Results for crystals that contain copper: net spin moment per atom and formation energy

The table lists the net spin moment per atom and formation energy of 12 crystals that contain copper, calculated with LDA in VASP. The mean atomic mass came from the formula, not from the calculations.

```
crystal      structure  mean atomic mass (u)  net moment per atom (μB)  formation energy (eV/atom)
Co4CuAg3         P-6m2                  77.9                     0.778                      0.4272
Co3Cu2            Immm                  60.8                     0.865                      0.1467
PrMg2Cu9      P6_3/mmc                  63.5                     0.186                     -0.1263
EuMg2Cu9      P6_3/mmc                  64.4                     0.579                     -0.1480
Cu2Cl3            R-3c                  46.7                     0.130                     -0.6353
Zn3CuO4           C2/m                  40.5                     0.105                     -1.3536
CuRhF8            Imm2                  31.8                     0.188                     -1.4662
In2CuGeO6        P-6m2                  46.2                     0.104                     -1.5930
ZnCuGe2O6           R3                  37.0                     0.101                     -1.7103
Ca2Cu3Cl2O4     I4/mmm                  36.9                     0.040                     -1.7528
CdCuF4          P4/mmm                  42.0                     0.000                     -1.8528
ZnCuF4            Cmmm                  34.2                     0.167                     -2.0612
```

Crystals with a higher formation energy mostly had a larger net spin moment per atom as well. This did not hold for In2CuGeO6 and ZnCuF4. In2CuGeO6 had a higher formation energy (-1.5930 eV/atom, against -2.0612 eV/atom for ZnCuF4), and yet its net spin moment per atom was smaller: 0.104 μB against 0.167 μB. The mean net spin moment per atom was 0.087 μB for the 4 crystals that contain oxygen, against 0.362 μB for the rest. For net spin moment per atom, the extremes were Co3Cu2 at 0.865 μB and CdCuF4 at 0.000 μB.